The table lists 9 films with (10-10) faces. For each one it gives the mean nearest-neighbour distance and surface energy. All values were calculated with EAM in LAMMPS.

| crystal | crystal structure | film | mean nearest-neighbour distance (Å) | surface energy (J/m²) |
|---|---|---|---|---|
| MgAl(10-10) | R-3m | 6.2 Å | 2.8887 | 0.746 |
| AuPt(10-10) | R-3m | 5.8 Å | 2.7197 | 0.850 |
| AlAg(10-10) | P-3m1 | 5.1 Å | 2.7964 | 0.980 |
| Cu2Ag(10-10) | P-3m1 | 4.7 Å | 2.5274 | 1.205 |
| Al2Cu(10-10) | P-3m1 | 9.8 Å | 2.6427 | 1.281 |
| NiAu(10-10) | R-3m | 4.9 Å | 2.5157 | 1.301 |
| AuPd(10-10) | R-3m | 5.7 Å | 2.7115 | 1.377 |
| Ni2Pd(10-10) | CdI2 type | 9.1 Å | 2.4868 | 1.676 |
| TaW6(10-10) | R-3 | 10.3 Å | 2.7074 | 2.693 |

MgAl(10-10) has the largest mean nearest-neighbour distance in the table, at 2.8887 Å. Ni2Pd(10-10) has the smallest, at 2.4868 Å. Sort the crystals by mean nearest-neighbour distance, and the surface energy mostly falls as you go. AuPd(10-10) and Cu2Ag(10-10) go against the trend. The mean nearest-neighbour distance is 2.7115 Å for AuPd(10-10) and 2.5274 Å for Cu2Ag(10-10). But the surface energy is 1.377 J/m² for AuPd(10-10) and 1.205 J/m² for Cu2Ag(10-10), so it is higher for AuPd(10-10). TaW6(10-10) breaks the pattern too when set beside NiAu(10-10). It has the larger mean nearest-neighbour distance of the two, 2.7074 Å against 2.5157 Å. Its surface energy of 2.693 J/m² is still higher than the 1.301 J/m² found for NiAu(10-10).